Below are calculated values of mean nearest-neighbour distance, work function and net spin moment per atom for 11 films with (111) faces. The calculations used PBEsol in the unnamed plane-wave code.

| crystal | crystal structure | film | mean nearest-neighbour distance (Å) | work function (eV) | net moment per atom (μB) |
|---|---|---|---|---|---|
| Fe2Co3Pt15(111) | – | 11 Å, Fe at the surface | 2.6713 | 5.498 | 0.8 |
| CoPt3(111) | Cu3Au type | 8.8 Å | 2.6508 | 5.494 | 0.7 |
| MnPt3(111) | Cu3Au type | 4.5 Å | 2.6936 | 5.307 | 1.1 |
| VNi2Si3(111) | – | 12 Å, V at the surface | 2.2992 | 3.958 | 0.2 |
| Ni6CuPt(111) | – | 8 Å, Pt at the surface | 2.4534 | 5.434 | 0.5 |
| Fe2Ni3Pt3(111) | – | 8 Å, Pt at the surface | 2.4542 | 5.477 | 1.1 |
| CoNi6Cu(111) | – | 8 Å, Co at the surface | 2.4132 | 5.237 | 0.7 |
| Mo3S2O4(111) | – | 8 Å, S at the surface | 2.1606 | 5.518 | 0.2 |
| Mn4Ni4N(111) | – | 8 Å, Ni at the surface | 1.9866 | 5.195 | 0.1 |
| Ni6CuAg(111) | – | 8 Å, Ag at the surface | 2.4279 | 5.136 | 0.4 |
| GdPt3(111) | – | 9 Å, Gd at the surface | 2.8266 | 4.287 | 1.8 |

Crystals with a larger mean nearest-neighbour distance mostly have a larger net spin moment per atom as well. The tendency has exceptions. Compare Fe2Co3Pt15(111) with Fe2Ni3Pt3(111). The mean nearest-neighbour distance of Fe2Co3Pt15(111) is larger, at 2.6713 Å versus 2.4542 Å. Its net spin moment per atom, at 0.8 μB versus 1.1 μB, is smaller all the same. The mean nearest-neighbour distance is largest for GdPt3(111), with 2.8266 Å. It is smallest for Mn4Ni4N(111), with 1.9866 Å. Fe2Ni3Pt3(111) and Ni6CuAg(111) are close in mean nearest-neighbour distance: 2.4542 Å and 2.4279 Å. In net spin moment per atom they are far apart: 1.1 μB and 0.4 μB.